Survey of maximum zone-centre phonon frequency without LO shift, Poisson's ratio and Young's modulus in crystals that contain nickel

For this screening we calculated the maximum zone-centre phonon frequency without LO shift, Poisson's ratio and Young's modulus of 18 crystals that contain nickel using SevenNet-l3i5 as implemented in SevenNet, and the results are collected in the table.

```
crystal        structure  max. phonon at Γ, no LO shift (cm⁻¹)  Poisson's ratio  Young's modulus (GPa)
MnFeCo3Ni3          P4mm                                 256.6            0.245                    200
Mn4FeNiB4           C2/m                                 819.3            0.313                    213
ZrTiNi2O6             R3                                 637.5            0.334                    162
CoNi6Pt           P4/mmm                                 285.0            0.343                    219
NiRu3Si3Ge            Pm                                 401.6            0.345                    178
NiAg                R-3m                                 227.9            0.351                    118
Fe2CoNi3B6          Amm2                                 672.8            0.355                    220
Cr3NiBi4           P-3m1                                 181.7            0.357                     51
Ni2PtSi4Ge          P2/m                                 386.3            0.367                    113
TiNiSi      half-Heusler                                 312.0            0.367                    151
Ni3IrSi4          Pmc2_1                                 391.8            0.369                    136
CoNiSiGe            Pmm2                                 404.3            0.374                    126
Al3Ni2Ru           P-3m1                                 323.2            0.375                    135
NiIr3Si3Ge            Pm                                 391.9            0.380                    118
CoNi2IrSi4            Pm                                 398.6            0.386                    124
CoNiMoSi6           I4mm                                 422.3            0.388                    115
VNi3N              Pm-3m                                 375.5            0.415                    121
NiIrGe            P4/nmm                                 315.9            0.433                    102
```

NiIrGe stands out with the highest Poisson's ratio in the table (0.433), and MnFeCo3Ni3 has the lowest Poisson's ratio (0.245). There is a general tendency for a higher Young's modulus to come with a lower Poisson's ratio, with some exceptions. Not every crystal fits, though. CoNi2IrSi4 has a Young's modulus of 124 GPa against 51 GPa for Cr3NiBi4, but its Poisson's ratio, at 0.386, is higher than the 0.357 of Cr3NiBi4.

The calculations cover every crystal listed, but they don't show whether each one can be made, and some exist only on paper so far.